Table: volume per atom, density and band gap of crystals that contain phosphorus

Below are 7 crystals that contain phosphorus. For each one, the table gives volume per atom, density and band gap. The values come from AM05 calculations in SIESTA 5.4.2.

| crystal | structure | volume per atom (Å³) | density (g/cm³) | band gap (eV) |
|---|---|---|---|---|
| SrPd2P2 | I4/mmm | 17.2 | 6.981 | 0.000 |
| Li2LaYCu4P4 | P-3m1 | 15.0 | 5.700 | 0.000 |
| In3SbP2 | P3m1 | 28.9 | 5.051 | 0.000 |
| SrZn2P2 | P-3m1 | 20.0 | 4.647 | 0.829 |
| Ba3BiP | P-6m2 | 47.9 | 4.518 | 0.311 |
| AlInSbP | Pmm2 | 27.5 | 4.451 | 0.340 |
| Al2GaInP4 | P-4m2 | 21.9 | 3.440 | 1.566 |

Compare density and band gap. In most cases, the crystal with the higher density has the smaller band gap. SrZn2P2 and Ba3BiP are one exception. The density of SrZn2P2 is higher (4.647 g/cm³ against 4.518 g/cm³). But its band gap is larger (0.829 eV against 0.311 eV).